Shortest interatomic distance and density across crystals of two elements

Calculations with PBEsol, run in the unnamed plane-wave code, supply the shortest interatomic distance and density of the 17 crystals of two elements in the table. The formula alone determines the mean atomic mass, so this column is not a calculated result.

| crystal | structure | mean atomic mass (u) | shortest distance (Å) | density (g/cm³) |
|---|---|---|---|---|
| K2Te | antifluorite | 68.60 | 3.503 | 2.58 |
| LaBr3 | ReO3 type | 94.66 | 2.901 | 3.22 |
| BiPd | NiAs type | 157.70 | 2.810 | 11.84 |
| GeSe | rock salt | 75.80 | 2.780 | 5.86 |
| SnSe2 | rutile | 92.22 | 2.666 | 5.59 |
| ZrGe2 | Cmcm | 78.83 | 2.588 | 7.37 |
| Li2Se | antifluorite | 30.95 | 2.574 | 2.94 |
| SnS2 | rutile | 60.94 | 2.518 | 4.35 |
| ScOs2 | P6_3/mmc | 141.81 | 2.481 | 14.47 |
| ZrSi | Cmcm | 59.65 | 2.432 | 5.74 |
| Si3P4 | I-43d | 29.74 | 2.265 | 2.75 |
| TiN | rock salt | 30.94 | 2.102 | 5.53 |
| CuF2 | rutile | 33.85 | 2.006 | 5.02 |
| FeB | Cmcm | 33.33 | 1.818 | 7.16 |
| HfB2 | P6/mmm | 66.70 | 1.806 | 11.38 |
| FeB | I4_1/amd | 33.33 | 1.791 | 7.12 |
| SiO2 | CdI2 type | 20.03 | 1.791 | 3.58 |

As a rule, the crystals with the higher mean atomic mass also show the larger shortest interatomic distance. One exception involves HfB2 and Li2Se. Although HfB2 has the higher mean atomic mass, with 66.70 u against 30.95 u, its shortest interatomic distance of 1.806 Å is smaller than that of Li2Se, 2.574 Å. Averaged over the 3 crystals that contain boron, the shortest interatomic distance comes to 1.805 Å, compared with 2.530 Å for the rest.